So far, 12 crystals of space group R3m have been calculated with PBEsol in GPAW, and their band gaps are listed in the table. These results rest on structures relaxed earlier with r2SCAN. Mean atomic masses were taken from the formulas, not from the calculations.

```
crystal      mean atomic mass (u)  band gap (eV)
GaAgTe2                     108.2          0.000
TaWSiC                      101.2          0.000
InAlSb2                      96.3          0.320
SiGe2Pb                      95.1          0.000
In2AsP                       83.9          0.000
Al2Ga2Sb3As                  79.2          0.287
AlInAs2                      72.9          0.487
TiWSiC                       68.0          0.000
ZrTiPb2O6                    64.9          2.600
Na3TaSe3S                    64.9          2.770
MgZnSe2                      61.9          1.532
Al2SbP                       51.7          0.388
```

Of the crystals listed, 3 contain silicon. Their mean band gap is 0.000 eV, while the remaining ones average 0.932 eV. Crystals with a higher mean atomic mass mostly have a smaller band gap, though not in every case. For InAlSb2 and TiWSiC, things go the other way: InAlSb2 leads in mean atomic mass with 96.3 u against 68.0 u, but its band gap is larger, at 0.320 eV compared with 0.000 eV.